On the electron affinity, ionisation energy and minimum direct gap of films that contain gallium

The table below lists the electron affinity, ionisation energy and minimum direct gap of 17 films that contain gallium, as calculated with r2SCAN in VASP. The structures used here had previously been relaxed with PBEsol.

| crystal | crystal structure | film | electron affinity (eV) | ionisation energy (eV) | minimum direct gap (eV) |
|---|---|---|---|---|---|
| Ga2O3(100) | C2/m | 17.9 Å | 4.473 | 7.38 | 2.9 |
| Al4GaP5(11-20) | R3m | 3.9 Å | 3.712 | 6.19 | 2.6 |
| MgGaInO4(11-20) | R3m | 5.0 Å | 3.947 | 6.03 | 2.1 |
| Sc2GaN3(010) | Immm | 4.5 Å | 2.292 | 4.06 | 1.9 |
| Ga2InP3(11-20) | P3m1 | 7.9 Å | 4.018 | 5.55 | 1.9 |
| AlGaSbAs(11-20) | R3m | 4.2 Å | 3.644 | 5.40 | 1.8 |
| AlGa4As3P2(11-20) | R3m | 7.9 Å | 4.085 | 5.43 | 1.8 |
| Al4GaSb5(100) | Imm2 | 4.4 Å | 3.709 | 5.28 | 1.6 |
| Ga5SbAs4(11-20) | R3m | 8.1 Å | 3.958 | 5.07 | 1.5 |
| Ga2In3AsP4(010) | Imm2 | 8.1 Å | 4.012 | 5.25 | 1.4 |
| Ga3Sb2P(11-20) | P3m1 | 8.3 Å | 3.975 | 4.94 | 1.4 |
| GaInAs2(100) | – | 12 Å, As at the surface | 3.928 | 5.23 | 1.3 |
| Ga2AsN(11-20) | P3m1 | 5.4 Å | 4.423 | 5.25 | 1.2 |
| Ba9Sc2GaN9(0001) | – | 8 Å, Sc at the surface | 1.805 | 2.41 | 0.9 |
| Al2Ga3Sb5(100) | Imm2 | 8.7 Å | 4.037 | 4.86 | 0.8 |
| GaCuTe2(110) | I-42d | 6.4 Å | 4.694 | 5.09 | 0.7 |
| Al2GaN3(110) | – | 9 Å, Ga at the surface | 4.104 | 4.75 | 0.6 |

No crystal in the table exceeded Ga2O3(100) in minimum direct gap (2.9 eV), and none fell below Al2GaN3(110) (0.6 eV). Crystals with a larger minimum direct gap tended to have a higher ionisation energy as well. One exception was Sc2GaN3(010), whose minimum direct gap of 1.9 eV was larger than the 1.2 eV of Ga2AsN(11-20), while its ionisation energy, 4.06 eV, was lower than that of Ga2AsN(11-20), 5.25 eV.